Crystals that contain carbon: elastic constant C11 and Young's modulus

For 10 crystals that contain carbon, the table gives the elastic constant C11 and Young's modulus as calculated with r2SCAN using GPAW.

\begin{tabular}{lrrr}
\hline
crystal & structure & C11 (GPa) & Young's modulus (GPa) \\
\hline
WC & WC type & 734 & 715 \\
TaC & rock salt & 732 & 561 \\
ZrTaC2 & P4/mmm & 542 & 495 \\
SnC7 & P-43m & 531 & 495 \\
SiC & P-6m2 & 497 & 401 \\
TiSiC2 & P3m1 & 358 & 234 \\
CdNi3C & Pm-3m & 334 & 180 \\
GeC & rock salt & 312 & 309 \\
Ge5C3 & P-43m & 248 & 257 \\
SnC & zinc blende & 219 & 230 \\
\hline
\end{tabular}

The Young's modulus and the elastic constant C11 mostly rise together across the table. GeC runs against this: its Young's modulus is higher than that of TiSiC2 (309 GPa against 234 GPa), yet its elastic constant C11 is lower (312 GPa against 358 GPa). Ge5C3 and CdNi3C form a further exception: Ge5C3 has the higher Young's modulus (257 GPa against 180 GPa), yet its elastic constant C11 is lower than that of CdNi3C (248 GPa against 334 GPa). WC has the highest elastic constant C11 in the table (734 GPa). The lowest belongs to SnC (219 GPa).